For 6 crystals of three elements, the elastic constant C11 and estimated Vickers hardness were calculated with PBEsol+D3 using SIESTA 5.4.2 and are given below.

| crystal | structure | C11 (GPa) | estimated Vickers hardness (GPa) |
|---|---|---|---|
| GaAlN2 | P3m1 | 367.51 | 17.0 |
| Ga3BAs4 | P-43m | 131.79 | 7.8 |
| Ga3AlAs4 | P-43m | 110.71 | 6.3 |
| Ga3InAs4 | P-43m | 104.04 | 5.6 |
| Al2SbAs | P3m1 | 109.49 | 4.9 |
| GaAlSb2 | P3m1 | 98.94 | 4.5 |

GaAlN2 shows the highest elastic constant C11 in the table, 367.51 GPa, while GaAlSb2 shows the lowest, 98.94 GPa. As a tendency, the elastic constant C11 is higher for the crystals with a higher estimated Vickers hardness. Ga3InAs4 does not follow this tendency: its estimated Vickers hardness is higher than that of Al2SbAs (5.6 GPa compared with 4.9 GPa), yet its elastic constant C11 is lower (104.04 GPa compared with 109.49 GPa).